The work function and density of states near the Fermi level of 7 films with (110) faces, calculated at the LDA level with GPAW 26.7.0, are listed in the table. The crystal structures were not relaxed in these calculations but taken from a prior relaxation with PBEsol.

\begin{tabular}{lrrrr}
\hline
crystal & crystal structure & film & work function (eV) & DOS within 0.2 eV of the Fermi level (states/eV per atom) \\
\hline
In3Ag2(110) & – & 13 Å, Ag at the surface & 4.559 & 0.36 \\
GaPt(110) & – & 10 Å, Ga at the surface & 4.955 & 0.37 \\
LiMg2Pt(110) & Heusler & 11.3 Å & 4.009 & 0.40 \\
BeCo2Si(110) & Heusler & 9.4 Å & 5.386 & 0.55 \\
HfTiSi4(110) & F222 & 8.4 Å & 4.329 & 0.61 \\
BaHg(110) & CsCl type & 17.3 Å & 2.814 & 0.81 \\
Co(110) & fcc & 11.0 Å & 4.777 & 1.22 \\
\hline
\end{tabular}

The largest work function is found for BeCo2Si(110) (5.386 eV), the smallest for BaHg(110) (2.814 eV). For the crystals considered here, work function and density of states near the Fermi level vary largely independently of each other.